Calculated band gap, surface energy and mean nearest-neighbour distance of 10 films that contain arsenic (PBEsol, GPAW 26.7.0).

```
crystal          crystal structure    film  band gap (eV)  surface energy (J/m²)  mean nearest-neighbour distance (Å)
GaAs(110)              zinc blende  10.0 Å           0.69                   0.69                                 2.45
MoAs2(100)                    C2/m   4.0 Å           0.00                   1.37                                 2.53
BaPd2As2(100)               I4/mmm   8.9 Å           0.00                   0.77                                 2.63
ZnGeAsP(11-20)                 R3m   5.9 Å           0.00                   0.76                                 2.32
CaCd2As2(11-20)              P-3m1   8.7 Å           0.42                   0.72                                 2.72
CdSnAs2(110)                 I-42d   8.6 Å           0.60                   0.55                                 2.59
NbAs2(110)                    C2/m  12.4 Å           0.00                   1.53                                 2.59
In6AsP5(010)                    Cm  12.5 Å           0.95                   0.70                                 2.53
Ga2InAs3(100)                 Imm2   8.2 Å           0.99                   0.61                                 2.48
NbSiAs(100)                 P4/nmm   3.5 Å           0.00                   2.03                                 2.51
```

The highest surface energy belongs to NbSiAs(100), at 2.03 J/m². The lowest surface energy belongs to CdSnAs2(110), at 0.55 J/m². Where the band gap is larger, the surface energy is mostly lower. The trend does not hold for In6AsP5(010) and CdSnAs2(110). In6AsP5(010) has the larger band gap, 0.95 eV against 0.60 eV, but its surface energy is higher, 0.70 J/m² against 0.55 J/m².